A look at Young's modulus, Grüneisen parameter and Debye temperature in crystals of space group R3 that contain germanium

Here 8 crystals of space group R3 that contain germanium are set side by side by their Young's modulus, Grüneisen parameter and Debye temperature. Every value was computed with PET-OMAD-S using UPET.

```
crystal	Young's modulus (GPa)	Grüneisen parameter at 300 K	elastic Debye temperature (K)
Co4Si3Ge	279	1.864	570.33
MgCdGe2O6	191	1.296	531.52
Ba3Al3Si2GeH3	88	1.255	353.29
BaSr2Al3Ge3H3	87	1.474	351.46
Ba3Al3SiGe2H3	86	1.298	339.41
Sr3Ga3SiGe2H3	84	1.518	332.38
Ca3Ga3Ge2SnH3	77	1.400	325.63
Ca3Ga3GeSn2H3	68	1.449	297.14
```

Arranged by Young's modulus, the crystals fall into precisely the sequence they take when arranged by Debye temperature.